**Films that contain oxygen: mean nearest-neighbour distance and minimum direct gap**

For each of 9 films that contain oxygen, the mean nearest-neighbour distance and minimum direct gap were calculated with PBEsol+D3(BJ) in SIESTA and entered in the table below.

```
crystal,crystal structure,film,mean nearest-neighbour distance (Å),minimum direct gap (eV)
MgZnO2(11-20),P3m1,6.5 Å,1.9179,2.32
LuOF(0001),R-3m,18.6 Å,2.2485,4.81
KClO3(010),P2_1/m,8.4 Å,1.7508,4.58
ZnO(110),rock salt,15.1 Å,2.0788,0.27
LaOF(0001),R-3m,13.4 Å,2.4322,4.11
La3Ga3S2O7(100),–,"8 Å, S at the surface",2.0899,1.56
In2O3(0001),R-3c,9.6 Å,2.0978,1.47
Si3GeO8(100),Cmmm,9.1 Å,1.7526,2.74
ZnCdO2(100),Pmn2_1,10.2 Å,1.9926,0.88
```

Ordering the crystals by mean nearest-neighbour distance does not bring the minimum direct gap into any recognisable order. The largest mean nearest-neighbour distance belongs to LaOF(0001) (2.4322 Å) and the smallest to KClO3(010) (1.7508 Å).